### Overview of the calculated surface energy and mean nearest-neighbour distance of films with (110) faces

The surface energy and mean nearest-neighbour distance of 6 films with (110) faces are listed in the table below. All values were calculated with SevenNet-0 in SevenNet 0.13.0.

\begin{tabular}{lrrrr}
\hline
crystal & crystal structure & film & surface energy (J/m²) & mean nearest-neighbour distance (Å) \\
\hline
InSb(110) & zinc blende & 9.4 Å & 0.32 & 2.84 \\
PdRh(110) & P4/mmm & 11.5 Å & 1.37 & 2.63 \\
FeRh(110) & CsCl type & 12.6 Å & 1.42 & 2.56 \\
ZrTiSi4(110) & C2/m & 7.0 Å & 1.71 & 2.50 \\
LiCl(110) & rock salt & 8.9 Å & 0.33 & 2.46 \\
InCuSe2(110) & I-42d & 8.2 Å & 0.29 & 2.45 \\
\hline
\end{tabular}

For the crystals considered here, surface energy and mean nearest-neighbour distance vary largely independently of each other.